Data on point defects in crystals that contain zirconium: substitution energy and distance to the site's neighbours

Below are the substitution energy and distance to the site's neighbours of 12 point defects in crystals that contain zirconium. All values come from PET-OMat-S calculations run in UPET.

```
crystal     crystal structure                                                              defect  substitution energy (eV)  mean distance to neighbours (Å)
SrCaZr2Al8                R3m                                          Nb-doped, cell of 48 atoms                       1.0                            3.175
ZrHf                  WC type  Nb-doped, −3% biaxial strain in the (0001) plane, cell of 36 atoms                       0.3                            3.107
Ba2ZrTiO6               Fm-3m                                          Sr-doped, cell of 40 atoms                      -0.1                            2.884
ZrPt3Si4                   Pm                                          As-doped, cell of 32 atoms                       0.2                            2.799
Zr3Hf2S10                   –                                   Cl-doped, sheet, cell of 30 atoms                      -0.7                            2.720
ZrHfTi2Si8                 Cm                                          Ta-doped, cell of 24 atoms                       0.7                            2.714
ZrGaCo2               Heusler                                          Pb-doped, cell of 32 atoms                       1.7                            2.710
ZrSeS                       –                                    P-doped, sheet, cell of 36 atoms                       2.1                            2.542
ZrHfAl4C5                 R3m                                          Hg-doped, cell of 33 atoms                       5.3                            2.276
ZrNbO4                  P-4m2                                          Hf-doped, cell of 24 atoms                      -0.3                            2.073
ZrRuO4                   Cmmm                                          Nb-doped, cell of 24 atoms                      -5.1                            2.023
ZrTiH2                   Pmmm                                           W-doped, cell of 32 atoms                       1.3                            1.845
```

The substitution energy is highest for Hg-doped ZrHfAl4C5 (5.3 eV) and lowest for Nb-doped ZrRuO4 (-5.1 eV). The substitution energy and the distance to the site's neighbours show no clear relation in this table. Averaged over the 3 crystals that contain oxygen, the substitution energy is -1.8 eV. For the rest it is 1.3 eV. The energies listed are for neutral defects. The pure elements serve as the source and sink of exchanged atoms.